### Lattice parameter c and mean nearest-neighbour distance of crystals of space group R-3c that contain bismuth: Calculated Values

The lattice parameter c and mean nearest-neighbour distance of 12 crystals of space group R-3c that contain bismuth were computed in VASP at the PBEsol level and are listed here.

| crystal | c (Å) | mean nearest-neighbour distance (Å) |
|---|---|---|
| Pd2RuBi3 | 16.84 | 2.7523 |
| Pd2PtBi3 | 16.70 | 2.8095 |
| AlBiSe3 | 16.07 | 2.5940 |
| LiBiS3 | 14.34 | 2.4281 |
| KBiO3 | 14.34 | 2.2289 |
| LiBiO3 | 14.23 | 1.9517 |
| Bi2O3 | 13.82 | 2.2682 |
| ScBiO3 | 13.67 | 2.1301 |
| GaBiO3 | 13.15 | 2.0527 |
| AlBiO3 | 12.92 | 2.0029 |
| NiBiO3 | 12.69 | 2.0136 |
| TiBiO3 | 12.66 | 2.0866 |

Pd2PtBi3 has the largest mean nearest-neighbour distance, 2.8095 Å, while LiBiO3 has the smallest, 1.9517 Å. The mean nearest-neighbour distance and the lattice parameter c mostly rise together across the table. The tendency fails for TiBiO3 and LiBiO3. Although TiBiO3 has the larger mean nearest-neighbour distance, 2.0866 Å against 1.9517 Å, its lattice parameter c of 12.66 Å is smaller than the 14.23 Å of LiBiO3.